# Crystals of space group Pmm2: calculated formation energy, shear modulus and bulk modulus

Calculations with PET-OMat-S in UPET supply the formation energy, shear modulus and bulk modulus of 9 crystals of space group Pmm2, and the table collects the results.

| crystal | formation energy (eV/atom) | shear modulus (GPa) | bulk modulus (GPa) |
|---|---|---|---|
| Na4Fe4As3P | -0.326 | 28.27 | 41.7 |
| Fe3Co5 | 0.047 | 139.38 | 278.4 |
| CuAg2Sn | 0.040 | 19.31 | 81.0 |
| Fe2CoPt | -0.101 | 68.90 | 137.6 |
| Fe2CoNi3Pd2 | -0.041 | 80.88 | 133.9 |
| MnCoNi6 | -0.039 | 82.35 | 154.9 |
| CoCu | 0.136 | 65.71 | 169.9 |
| Sr2Mn2SiGe | -0.126 | 18.12 | 36.7 |
| MnFeNi3Pt3 | -0.232 | 92.60 | 139.1 |

A general trend links the two properties, in that a higher formation energy usually comes with a higher bulk modulus. A counterexample is provided by CuAg2Sn, whose formation energy of 0.040 eV/atom is higher than the -0.232 eV/atom of MnFeNi3Pt3, while its bulk modulus (81.0 GPa) is nevertheless lower than the 139.1 GPa of MnFeNi3Pt3. The two ends of the table in formation energy are CoCu, with 0.136 eV/atom, and Na4Fe4As3P, with -0.326 eV/atom, the former having the highest formation energy and the latter the lowest formation energy.